Using UPET, I obtained the transverse speed of sound, Grüneisen parameter, entropy at 298 K and heat capacity at 300 K of 16 crystals of three elements at the PET-OMAD-S level. These calculated values are listed in the table.

| crystal | structure | transverse speed of sound (km/s) | Grüneisen parameter at 300 K | entropy at 298 K (J/(K·mol of atoms)) | isobaric heat capacity at 300 K (J/(K·mol of atoms)) |
|---|---|---|---|---|---|
| SrCd2Sb2 | P-3m1 | 1.608 | 1.5 | 48.47 | 25.0 |
| Sc2BiSb | P4/mmm | 2.289 | 1.6 | 37.87 | 24.3 |
| Zn3CdSe4 | Cm | 2.051 | 0.7 | 38.52 | 23.9 |
| TiTaMo2 | Heusler | 1.766 | 1.7 | 32.69 | 23.8 |
| TiNbRu2 | Heusler | 2.726 | 1.9 | 31.14 | 23.7 |
| Sc2CdSe4 | I-4 | 1.349 | -0.2 | 40.82 | 23.6 |
| MgHgS2 | R3m | 1.743 | 0.1 | 35.05 | 22.8 |
| Al4RuOs3 | Im-3m | 2.989 | 1.9 | 27.01 | 22.5 |
| LuBSe3 | R-3c | 1.918 | 1.6 | 37.13 | 22.4 |
| YAl2Si2 | P-3m1 | 3.335 | 1.1 | 26.16 | 22.2 |
| LiNbO3 | R-3 | 2.876 | 1.7 | 18.96 | 19.8 |
| TiGaN2 | P4/mmm | 4.962 | 2.5 | 17.04 | 19.5 |
| SrAl2H2 | P-3m1 | 3.409 | 1.4 | 20.69 | 17.7 |
| TiAlN2 | I-42d | 4.506 | 0.7 | 14.12 | 17.6 |
| TiAl2B6 | R-3m | 6.577 | 1.8 | 11.03 | 15.5 |
| Si3GeO8 | Cmmm | 6.226 | 1.2 | 9.70 | 15.1 |

In this set, the transverse speed of sound is highest for TiAl2B6 and lowest for Sc2CdSe4, at 6.577 km/s and 1.349 km/s respectively. Crystals with a higher transverse speed of sound tend to have a lower entropy at 298 K, although the trend is not strict. An exception is Sc2BiSb: its transverse speed of sound of 2.289 km/s is higher than that of TiTaMo2 (1.766 km/s), but its entropy at 298 K is higher, 37.87 J/(K·mol of atoms) compared with 32.69 J/(K·mol of atoms). The mean transverse speed of sound is 1.669 km/s among the 3 crystals that contain cadmium and 3.486 km/s among those that do not.